## Table: formation energy and mean nearest-neighbour distance for crystals of space group Pmmm that contain silicon

We ran MACE-MPA-0 calculations in MACE on 10 crystals of space group Pmmm that contain silicon and collected their formation energy and mean nearest-neighbour distance in the table below. Keep in mind that these calculations say nothing about whether every one of these crystals can actually be made. Some exist only on paper.

```
crystal     formation energy (eV/atom)  mean nearest-neighbour distance (Å)
Pd3Pt3Si2                       -0.381                                2.734
HfNbSi2                         -0.383                                2.649
CoNi3Si8                        -0.405                                2.326
Co2NiRuSi8                      -0.416                                2.339
HfTi2NbSi4                      -0.461                                2.596
Co3NiSi8                        -0.474                                2.319
Zr2SiGeSe8                      -0.577                                2.559
Si2SnCO8                        -1.403                                1.779
HfSiGe2O8                       -2.387                                1.884
Zr3SiO8                         -2.984                                2.070
```

Where the mean nearest-neighbour distance is larger, the formation energy is usually higher too. An exception to watch for is HfTi2NbSi4. Its mean nearest-neighbour distance of 2.596 Å is above the 2.326 Å of CoNi3Si8, and still its formation energy (-0.461 eV/atom) is lower than that of CoNi3Si8 (-0.405 eV/atom). We see the same kind of break with Zr3SiO8 and Si2SnCO8 too. For mean nearest-neighbour distance, Zr3SiO8 has 2.070 Å and Si2SnCO8 has 1.779 Å, so the mean nearest-neighbour distance of Zr3SiO8 is larger. For formation energy, however, Zr3SiO8 has -2.984 eV/atom and Si2SnCO8 has -1.403 eV/atom, which means the formation energy of Zr3SiO8 is lower. Of all the entries, Pd3Pt3Si2 has the highest formation energy, at -0.381 eV/atom, and Zr3SiO8 has the lowest, at -2.984 eV/atom. Split the table in two: the 3 crystals that contain oxygen average -2.258 eV/atom in formation energy, and the rest average -0.442 eV/atom.